Here are 19 crystals that contain zinc. We calculated their mean nearest-neighbour distance, density, band gap and formation energy with r2SCAN, using the unnamed code.

```
crystal,mean nearest-neighbour distance (Å),density (g/cm³),band gap (eV),formation energy (eV/atom)
ZnSiO3 (Pbcm),1.68,3.374,4.0,-2.4438
K2ZnPbAs2 (P-6m2),2.99,4.397,0.0,-0.2978
ZnSe2O5 (Pbcn),1.75,4.688,3.5,-1.0153
Mg2Zn3Te3Se2 (R3m),2.60,4.689,1.2,-0.8709
ZnCd3SeS3 (Amm2),2.45,4.862,1.6,-0.8336
MgZn3O4 (Cm),1.97,5.001,1.8,-1.9428
NaZn4Sb2 (R-3m),2.74,5.652,0.0,0.0151
Zn3As2 (Pn-3m),2.54,5.720,0.0,-0.0437
ZnGa3N4 (P-43m),1.95,5.978,0.0,-0.3328
Zn2CdSe3 (I2_12_12_1),2.52,5.991,0.8,-0.6603
CaZn5Te6 (P-31m),2.89,6.213,0.0,-0.4459
ZnCdO2 (P-4m2),2.03,6.285,0.4,-1.3703
Zn2Pb3Te4Se (C2/m),2.73,6.898,0.5,-0.4278
ZnHgS2 (P4/mmm),2.64,7.272,0.0,-0.3026
Zn4GaNi5 (P4/m),2.46,8.909,0.0,-0.2751
ZnPtTeSe (P4/mmm),2.73,9.530,0.0,-0.2800
ZnCd2Pd (Pmm2),2.79,9.545,0.0,-0.2299
Th3LaZn2 (Fmm2),3.05,9.820,0.0,-0.1501
HfZnBi (Pmmn),2.94,10.185,0.0,0.0188
```

Now compare the formation energy with the mean nearest-neighbour distance. A higher formation energy mostly comes with a larger mean nearest-neighbour distance. But look at Zn3As2 and CaZn5Te6. Zn3As2 has the higher formation energy, -0.0437 eV/atom against -0.4459 eV/atom. Yet its mean nearest-neighbour distance is smaller: 2.54 Å against 2.89 Å.

Same thing with ZnGa3N4 and Mg2Zn3Te3Se2. Look at formation energy first. ZnGa3N4 is at -0.3328 eV/atom and Mg2Zn3Te3Se2 is at -0.8709 eV/atom, so ZnGa3N4 has the higher formation energy. Now mean nearest-neighbour distance. ZnGa3N4 is at 1.95 Å and Mg2Zn3Te3Se2 is at 2.60 Å. So the mean nearest-neighbour distance of ZnGa3N4 is smaller. For the mean nearest-neighbour distance, the two ends are Th3LaZn2 at 3.05 Å and ZnSiO3 at 1.68 Å.